## Table of electron affinity and minimum direct gap for films with (100) faces

Listed here are 14 films with (100) faces together with their electron affinity and minimum direct gap, as calculated in CP2K 2026.2 at the PBEsol level. These calculations start from structures that had already been relaxed with PBE.

```
crystal          crystal structure                    film  electron affinity (eV)  minimum direct gap (eV)
SiO2(100)                     P2_1                   4.4 Å                     3.1                      5.3
ScAlO3(100)                   C2/m                  10.6 Å                     4.5                      3.6
InBiO3(100)                   Pnma                   9.1 Å                     4.2                      1.7
SrBr2(100)                    Pnma                  17.3 Å                     2.9                      4.1
ZrO2(100)                   Pca2_1                   5.3 Å                     3.7                      3.7
BaSrZrHfO6(100)                I-4                   5.9 Å                     1.4                      3.7
Mg2ClF3(100)                     –  9 Å, Cl at the surface                     4.2                      3.2
MgF2(100)                        –   9 Å, F at the surface                     3.2                      6.4
HfTiO4(100)                   C2/m                   5.1 Å                     3.4                      2.9
YNbO4(100)                    P2_1                   5.2 Å                     4.1                      2.9
MgSiO3(100)                   C2/m                  12.6 Å                     3.4                      4.5
Al2O3(100)                    C2/m                  17.4 Å                     2.7                      4.3
PbSbClO2(100)                 Cmcm                   8.5 Å                     4.6                      1.3
GaAlN2(100)                 Pca2_1                   5.5 Å                     3.6                      2.4
```

Where the electron affinity is larger, the minimum direct gap is usually smaller, although the relation is not strict. Compare ScAlO3(100) and GaAlN2(100): the electron affinity is larger for ScAlO3(100) (4.5 eV as opposed to 3.6 eV), yet the minimum direct gap of ScAlO3(100) is larger, at 3.6 eV against 2.4 eV. Comparing MgF2(100) with BaSrZrHfO6(100) gives a further exception. Although the electron affinity is larger for MgF2(100) (3.2 eV) than for BaSrZrHfO6(100) (1.4 eV), the minimum direct gap of MgF2(100) (6.4 eV) is larger than that of BaSrZrHfO6(100) (3.7 eV). Of the crystals listed, PbSbClO2(100) has the largest electron affinity (4.6 eV) and BaSrZrHfO6(100) the smallest (1.4 eV).